# Minimum direct gap, mean nearest-neighbour distance and electron affinity of films with (001) faces that contain oxygen from calculation

The table lists 7 films with (001) faces that contain oxygen with their minimum direct gap, mean nearest-neighbour distance and electron affinity, calculated with PBEsol in Quantum ESPRESSO 7.5.

| crystal | crystal structure | film | minimum direct gap (eV) | mean nearest-neighbour distance (Å) | electron affinity (eV) |
|---|---|---|---|---|---|
| PbSO3(001) | Pnma | 6.8 Å | 3.48 | 1.7284 | 2.7 |
| CdSe2O5(001) | C2/c | 7.8 Å | 3.21 | 1.7671 | 3.5 |
| ZnSiO3(001) | C2/m | 11.0 Å | 2.92 | 1.7685 | 4.7 |
| AgReO4(001) | I4_1/a | 5.7 Å | 2.07 | 1.8469 | 5.1 |
| TiO2(001) | C2/m | 12.5 Å | 2.86 | 1.8509 | 4.4 |
| CaMoO4(001) | – | 8 Å, O at the surface | 3.35 | 1.8722 | 4.1 |
| Hf3Ge2O10(001) | – | 8 Å, Ge at the surface | 2.57 | 1.8886 | 4.5 |

A larger electron affinity tends to go with a smaller minimum direct gap in this table. ZnSiO3(001) and TiO2(001) go against this tendency: ZnSiO3(001) has the larger electron affinity (4.7 eV against 4.4 eV), yet its minimum direct gap, 2.92 eV, is larger than that of TiO2(001), 2.86 eV. The minimum direct gap ranges from 2.07 eV for AgReO4(001) to 3.48 eV for PbSO3(001).